**Crystals of space group F-43m: electron mean free path at 300 K, Poisson's ratio, Drude plasma energy and Debye temperature**

Below are the electron mean free path at 300 K, Poisson's ratio, Drude plasma energy and Debye temperature of 9 crystals of space group F-43m. All values were calculated with PBEsol using the unnamed code.

\begin{tabular}{lrrrr}
\hline
crystal & electron mean free path at 300 K (nm) & Poisson's ratio & Drude plasma energy (eV) & elastic Debye temperature (K) \\
\hline
InCu4Au & 10.4 & 0.3614 & 6.931 & 271 \\
InCu4Pd & 10.8 & 0.3600 & 5.077 & 308 \\
TaNbW2 & 11.9 & 0.3600 & 8.059 & 292 \\
InCu4Ag & 12.8 & 0.3489 & 6.945 & 298 \\
TiNbRhMo & 10.7 & 0.3112 & 4.120 & 434 \\
NbWMo2 & 14.7 & 0.3074 & 7.480 & 411 \\
TaW2Mo & 20.4 & 0.3049 & 7.276 & 365 \\
TaNbRuW & 13.6 & 0.3018 & 3.717 & 380 \\
Li2ZnAl & 18.3 & 0.1787 & 7.142 & 491 \\
\hline
\end{tabular}

TaW2Mo comes out on top for electron mean free path at 300 K with 20.4 nm, while InCu4Au sits at the bottom with 10.4 nm. Where the electron mean free path at 300 K is longer, the Poisson's ratio is usually lower. A case that breaks the pattern is TaNbW2 next to TiNbRhMo. Its electron mean free path at 300 K is longer, 11.9 nm compared with 10.7 nm, and still its Poisson's ratio is higher, 0.3600 compared with 0.3112. Splitting the table, we find a mean electron mean free path at 300 K of 11.3 nm for the 3 crystals that contain indium and 14.9 nm for the others.